Crystals that contain cobalt: shear modulus, mean nearest-neighbour distance, bulk modulus and net spin moment per atom

For 9 crystals that contain cobalt, optB88-vdW calculations in SIESTA yield the shear modulus, mean nearest-neighbour distance, bulk modulus and net spin moment per atom shown in the table.

```
crystal             shear modulus (GPa)  mean nearest-neighbour distance (Å)  bulk modulus (GPa)  net moment per atom (μB)
CoPt3 (Cu3Au type)                 81.4                                 2.75              222.68                      0.69
TiCo2Sn (Heusler)                  73.6                                 2.64              176.53                      0.50
CoIr (P4/mmm)                     154.9                                 2.60              277.08                      0.48
FeCoNiPt (Pmmm)                   101.3                                 2.58              212.62                      1.40
AlCo3 (Cu3Au type)                 41.3                                 2.53              185.83                      0.92
TiMnCo2 (Heusler)                  74.7                                 2.52              171.28                      1.24
FeCo (CsCl type)                   80.2                                 2.46              176.61                      2.25
CoCl2 (CdI2 type)                  12.1                                 2.44               28.24                      1.00
CoCl2 (R-3m)                       12.6                                 2.44               29.68                      1.00
```

In general, where the bulk modulus is higher, the shear modulus is higher too. The trend fails for AlCo3 against TiMnCo2: AlCo3 leads in bulk modulus (185.83 GPa against 171.28 GPa), but its shear modulus is lower (41.3 GPa against 74.7 GPa). The bulk modulus ranges from 28.24 GPa for CoCl2 (CdI2 type) up to 277.08 GPa for CoIr.